**Results: Poisson's ratio, bulk modulus and volume per atom of crystals of space group Fdd2**

This section reports the Poisson's ratio, bulk modulus and volume per atom of 13 crystals of space group Fdd2. The values were calculated with UPET, using PET-OMat-S.

| crystal | Poisson's ratio | bulk modulus (GPa) | volume per atom (Å³) |
|---|---|---|---|
| NbVN2 | 0.2224 | 322.4 | 9.9 |
| Al2O3 | 0.2545 | 192.6 | 8.6 |
| ZrHfN2 | 0.2508 | 236.9 | 11.9 |
| Ca2AlPd2 | 0.3161 | 56.0 | 22.4 |
| Nb3AsP2 | 0.2645 | 176.0 | 16.7 |
| Eu2AlPd2 | 0.3219 | 58.2 | 23.3 |
| In2O3 | 0.3085 | 121.5 | 12.8 |
| MoSiGe | 0.2818 | 169.9 | 14.5 |
| TiAlAs | 0.2262 | 108.7 | 16.0 |
| WSiGe | 0.3207 | 186.4 | 14.5 |
| Au2O3 | 0.2939 | 80.4 | 13.8 |
| Sr3As2 | 0.3102 | 28.0 | 37.5 |
| TaNbN2 | 0.2283 | 332.0 | 11.0 |

- The Poisson's ratios range from 0.2224 for NbVN2 to 0.3219 for Eu2AlPd2.
- In general, the Poisson's ratio is lower where the bulk modulus is higher.
- A counterexample is WSiGe, whose bulk modulus (186.4 GPa) is higher than that of TiAlAs (108.7 GPa) but whose Poisson's ratio (0.3207) is higher than the value for TiAlAs (0.2262).
- For Eu2AlPd2 and Sr3As2, the tendency is not followed either. Eu2AlPd2 is found to have the higher bulk modulus of the two (58.2 GPa and 28.0 GPa, respectively), whereas the Poisson's ratio calculated for Eu2AlPd2 (0.3219) is higher than that calculated for Sr3As2 (0.3102).
- Separating the 3 crystals that contain nitrogen from the others gives mean Poisson's ratios of 0.2338 and 0.2898, respectively.